For 17 crystals that contain titanium I calculated the band gaps with HSE06, using VASP 6.6.1. The results are in the table. Before these calculations I had relaxed all crystal structures with PBEsol. Unlike the other columns, the mean atomic mass follows directly from the formula.

| crystal | structure | mean atomic mass (u) | band gap (eV) |
|---|---|---|---|
| MgTiO3 | R-3 | 24.0 | 5.299 |
| Mg2TiGeO6 | R3 | 26.5 | 4.765 |
| TiO2 | rutile | 26.6 | 3.375 |
| Sr4ZrTi3O12 | Pmmm | 38.9 | 3.539 |
| Sr2ZrTiO6 | Fm-3m | 41.0 | 3.962 |
| Sr3HfTi2O9 | P-3m1 | 45.4 | 3.782 |
| Hf2TiSiO8 | I-4m2 | 46.7 | 5.551 |
| RbLaTiO4 | I4mm | 48.0 | 4.131 |
| HfTiO4 | P-42_1m | 48.4 | 3.949 |
| HfTiO4 | P4/nbm | 48.4 | 4.664 |
| SrTi2PbO6 | Amm2 | 48.7 | 3.493 |
| TiSiSe | P4/nmm | 51.6 | 0.000 |
| PbTiO3 | I4/m | 60.6 | 3.500 |
| TiPbSO2 | P4/mmm | 63.8 | 0.731 |
| TiAlIrRu | P4mm | 92.0 | 0.000 |
| TiOsTe | half-Heusler | 121.9 | 1.316 |
| TiCdBi2 | R3m | 144.6 | 0.332 |

Sorting by mean atomic mass roughly reverses the order by band gap, since higher mean atomic masses tend to come with smaller band gaps. An exception is HfTiO4 (P4/nbm): its mean atomic mass is higher than that of TiO2 (48.4 u against 26.6 u), yet its band gap is larger (4.664 eV against 3.375 eV). I see the same break in the pattern for RbLaTiO4 compared with Sr4ZrTi3O12. RbLaTiO4 has a higher mean atomic mass, 48.0 u to 38.9 u, while its band gap (4.131 eV) is larger than that of Sr4ZrTi3O12 (3.539 eV). Mean band gap: 3.903 eV for the 13 crystals that contain oxygen, 0.412 eV for the others.